### Calculated surface energy and density of states near the Fermi level of films with (001) faces that contain germanium

For 10 films with (001) faces that contain germanium, the table gives the surface energy and density of states near the Fermi level, all calculated in VASP at the r2SCAN level.

```
crystal,crystal structure,film,surface energy (J/m²),DOS within 0.2 eV of the Fermi level (states/eV per atom)
TiTa2Si3Ge3(001),C2,6.7 Å,2.235,0.842
TiGe2(001),Fddd,8.7 Å,1.660,0.824
HfTa2Ge6(001),C222,13.7 Å,2.035,0.516
HfCo4Ge6(001),I-42m,8.5 Å,1.350,0.501
PtGe(001),Pnma,6.1 Å,1.151,0.462
TiSiGe(001),P2/c,4.2 Å,1.712,0.461
NiGe(001),Pnma,8.6 Å,1.573,0.445
Ni2SiGe(001),P2_1/m,11.3 Å,1.543,0.408
HfGe2(001),Cmcm,7.5 Å,1.208,0.377
YGe3(001),Cmcm,7.8 Å,0.937,0.360
```

The surface energy and the density of states near the Fermi level mostly move together, so a higher surface energy usually means a higher density of states near the Fermi level. Compare Ni2SiGe(001) with PtGe(001). Although the surface energy of Ni2SiGe(001) is higher (1.543 J/m² against 1.151 J/m²), its density of states near the Fermi level is lower, at 0.408 states/eV per atom against 0.462 states/eV per atom.